Minimum direct gaps calculated for crystals that contain mercury

For 9 crystals that contain mercury we have calculated the minimum direct gaps with HSE06, using VASP 6.6.1, and the results are collected in the following table. The crystal structures had been relaxed beforehand with another method, PBE+D3(BJ). The mean atomic mass needs no calculation of this kind, since the formula determines it.

| crystal | structure | minimum direct gap (eV) | mean atomic mass (u) |
|---|---|---|---|
| ZnHgTeSe | Pmm2 | 0.553 | 118 |
| ZnHgAsI | P3m1 | 0.566 | 117 |
| HgPbTeSe | P6_3mc | 1.031 | 154 |
| HgTe | P3_221 | 1.052 | 164 |
| HgS | P3_221 | 2.209 | 116 |
| HgPbI4 | R-3m | 2.339 | 153 |
| Hg6Si2O7 | C2/m | 2.702 | 91 |
| Hg2SiO4 | Fddd | 2.928 | 70 |
| TiHgBi2O6 | P4mm | 3.318 | 76 |

The minimum direct gap spans a range from 0.553 eV for ZnHgTeSe up to 3.318 eV for TiHgBi2O6. On the whole, the minimum direct gap is smaller where the mean atomic mass is higher. This is a tendency, not a strict law. Exceptions exist, and HgTe and ZnHgTeSe provide one. Although HgTe has the higher mean atomic mass of the two, 164 u against 118 u, its minimum direct gap of 1.052 eV is larger than that of ZnHgTeSe, 0.553 eV. Averaged over the 3 crystals that contain oxygen, the minimum direct gap comes to 2.983 eV, compared with 1.292 eV for the rest.

It should be kept in mind that such calculations say nothing about whether each of these crystals can actually be made. Some of them exist only on paper.